Films with (11-20) faces: electron affinity, band gap and ionisation energy

We calculate the electron affinity, band gap and ionisation energy of 9 films with (11-20) faces with LDA, using SIESTA, and collect the results in the table below. A relaxation with r2SCAN provides the crystal structures for these calculations.

| crystal | crystal structure | film | electron affinity (eV) | band gap (eV) | ionisation energy (eV) |
|---|---|---|---|---|---|
| Ga2In3As5(11-20) | R3m | 6.3 Å | 4.7 | 0.455 | 5.130 |
| Si(11-20) | R-3 | 11.7 Å, H-capped | 4.0 | 0.588 | 4.592 |
| AlGaPN(11-20) | P3m1 | 8.7 Å | 4.4 | 0.665 | 5.094 |
| Al3Ga2As5(11-20) | R3m | 8.0 Å | 4.2 | 1.119 | 5.307 |
| Al2PN(11-20) | P3m1 | 5.2 Å | 4.1 | 1.328 | 5.409 |
| GaP(11-20) | wurtzite | 7.7 Å | 3.9 | 1.673 | 5.565 |
| Mg3HgSe2S2(11-20) | P3m1 | 6.2 Å | 3.7 | 2.203 | 5.906 |
| Al2O3(11-20) | R3m | 9.0 Å | 3.7 | 3.362 | 7.032 |
| YAlO3(11-20) | R-3c | 10.5 Å | 2.7 | 4.088 | 6.756 |

Crystals with a larger electron affinity mostly have a smaller band gap. One departure is seen for Al3Ga2As5(11-20), whose electron affinity of 4.2 eV is larger than the 4.0 eV of Si(11-20), while its band gap of 1.119 eV is larger than the 0.588 eV of Si(11-20). Ga2In3As5(11-20) shows the largest electron affinity in the table, at 4.7 eV, while YAlO3(11-20) has the smallest, at 2.7 eV. The 4 crystals that contain gallium have a mean electron affinity of 4.3 eV, the others one of 3.6 eV.